The table below collects the calculated maximum atomic spin moments of 16 crystals of space group R-3m, obtained with PBE in GPAW. Unlike the other columns, the mean atomic mass comes from the formula, not from the calculations.

| crystal | mean atomic mass (u) | max. spin moment of an atom (μB) |
|---|---|---|
| Mn2InNi4Sb | 72.65 | 3.50 |
| CrPtO2 | 69.77 | 2.68 |
| Mn2TeS | 67.38 | 3.83 |
| Mn3SnN | 59.51 | 2.53 |
| VSn3S8 | 55.30 | 0.90 |
| CdNiO2 | 50.78 | 1.56 |
| TaVO4 | 49.31 | 1.85 |
| CrAgO2 | 47.97 | 2.70 |
| Mn2PCl | 44.08 | 3.68 |
| Ti3NiCu2S8 | 41.85 | 0.82 |
| Mn3BiO8 | 41.82 | 2.64 |
| CoNiO2 | 37.41 | 2.37 |
| CuCrO2 | 36.88 | 2.72 |
| MnCoO2 | 36.47 | 4.16 |
| NiCu5O8 | 36.03 | 0.55 |
| FeO | 35.92 | 3.36 |

The maximum atomic spin moment ranges from 0.55 μB for NiCu5O8 to 4.16 μB for MnCoO2. Within this set, knowing the mean atomic mass gives no clear indication of the maximum atomic spin moment.

Averaged over the 6 crystals that contain manganese, the maximum atomic spin moment comes to 3.39 μB, while the others average 1.95 μB. MnCoO2 and NiCu5O8 have nearly the same mean atomic mass (36.47 u and 36.03 u) but clearly different maximum atomic spin moments (4.16 μB and 0.55 μB).